### Computed longitudinal speed of sound and elastic constant C44 of crystals of four elements

This memo reports longitudinal speed of sound and elastic constant C44 for 13 crystals of four elements. All values come from MACE-MPA-0 calculations in MACE.

```
crystal     structure  longitudinal speed of sound (km/s)  C44 (GPa)
ZrTi2NbN4         R3m                                 8.1      164.6
Hf2TiCN2         I4mm                                 6.9      161.6
ScAl2BiO6       P-3m1                                 6.7      120.8
AlGa2InO6       P-3m1                                 6.9       99.0
Nb4MoCN4         P3m1                                 8.2       96.4
ScGa2InO6       P-3m1                                 6.9       96.2
ErCoCuB2        I-4m2                                 5.4       90.2
Ba2NbGaO6      P4/mmm                                 6.2       87.1
SrCaZr2O6       Fm-3m                                 7.7       65.7
Al3B2As3P2        R3m                                 6.1       30.6
Sr2AgIO6        Fm-3m                                 4.8       23.4
Li4AlAgAu2       R-3m                                 3.1       16.1
MgZn2HgO4        P3m1                                 4.4        5.4
```

In general, where the longitudinal speed of sound is higher, the elastic constant C44 is higher too. SrCaZr2O6 and ScAl2BiO6 go the other way. SrCaZr2O6 has the higher longitudinal speed of sound, 7.7 km/s against 6.7 km/s, and still its elastic constant C44 is lower, 65.7 GPa against 120.8 GPa.

The tendency also fails for Nb4MoCN4 relative to Hf2TiCN2. The longitudinal speed of sound of Nb4MoCN4 is higher, at 8.2 km/s against 6.9 km/s, but its elastic constant C44 is lower, at 96.4 GPa against 161.6 GPa. ZrTi2NbN4 and Nb4MoCN4 share almost the same longitudinal speed of sound (8.1 km/s, 8.2 km/s) and still differ clearly in elastic constant C44 (164.6 GPa, 96.4 GPa).